**Surface energy and density of states near the Fermi level of films with (100) faces that contain tin**

The table lists surface energy and density of states near the Fermi level for 9 films with (100) faces that contain tin, calculated with PBE in GPAW.

\begin{tabular}{lrrrr}
\hline
crystal & crystal structure & film & surface energy (J/m²) & DOS within 0.2 eV of the Fermi level (states/eV per atom) \\
\hline
TiSnAs2Te2(100) & Imm2 & 5.5 Å & 0.3 & 0.6 \\
CuAg2Sn(100) & Pmn2\_1 & 9.5 Å & 0.6 & 0.2 \\
Cu2AuPdSn2(100) & I4mm & 8.0 Å & 0.8 & 0.4 \\
SnSb(100) & P4/mmm & 12.4 Å & 0.4 & 0.7 \\
Ag3Sn(100) & Pmmn & 12.2 Å & 0.6 & 0.3 \\
PdPtSn8(100) & C222 & 6.5 Å & 0.5 & 0.3 \\
ZnNiSn8(100) & C222 & 12.9 Å & 0.5 & 0.5 \\
MgCu2SnSe4(100) & C2/m & 6.3 Å & 0.3 & 0.5 \\
Cd2SnTe3(100) & I4/mmm & 6.6 Å & 0.4 & 0.4 \\
\hline
\end{tabular}

The surface energy and the density of states near the Fermi level tend to move in opposite directions: a higher surface energy mostly comes with a lower density of states near the Fermi level. An exception: Cu2AuPdSn2(100) has a higher surface energy than PdPtSn8(100) (0.8 J/m² against 0.5 J/m²), while its density of states near the Fermi level is higher (0.4 states/eV per atom against 0.3 states/eV per atom). The highest density of states near the Fermi level belongs to SnSb(100) (0.7 states/eV per atom), the lowest to CuAg2Sn(100) (0.2 states/eV per atom).